The table lists the volumes per atom of 15 crystals of space group Pmm2 that contain tungsten, calculated with MACE-MPA-0 in MACE. The mean atomic mass is not a calculated quantity. It follows directly from the chemical formula.

| crystal | volume per atom (Å³) | mean atomic mass (u) |
|---|---|---|
| HfWO5 | 14.70 | 63 |
| VWC2 | 9.84 | 65 |
| CrWN2 | 9.07 | 66 |
| TiNbW2C4 | 10.69 | 70 |
| CrW2MoC4 | 9.90 | 70 |
| NbWC2 | 10.94 | 75 |
| NbWCN | 10.69 | 76 |
| Ta2WMoN4 | 10.38 | 87 |
| TiTa2WSi4 | 15.19 | 88 |
| Ta2WSi4Ge | 15.43 | 91 |
| TaWC2 | 10.82 | 97 |
| W2SiC | 13.27 | 102 |
| W2SiGe | 15.48 | 117 |
| Ti3Ir2W3 | 15.35 | 135 |
| PtIrWMo | 15.10 | 167 |

- The volume per atom ranges from 9.07 Å³ for CrWN2 to 15.48 Å³ for W2SiGe.
- The data show a general trend of mean atomic mass rising with volume per atom.
- HfWO5 deviates from this trend: its volume per atom (14.70 Å³) exceeds that of Ta2WMoN4 (10.38 Å³), yet its mean atomic mass (63 u) is lower than that of Ta2WMoN4 (87 u).
- A further deviation occurs for TiTa2WSi4 and W2SiC. With volume per atom values of 15.19 Å³ and 13.27 Å³, TiTa2WSi4 has the larger volume per atom, yet its mean atomic mass (88 u) is lower than that of W2SiC (102 u).
- Despite similar volume per atom (15.19 Å³ for TiTa2WSi4, 15.10 Å³ for PtIrWMo), the mean atomic mass differs markedly: 88 u against 167 u.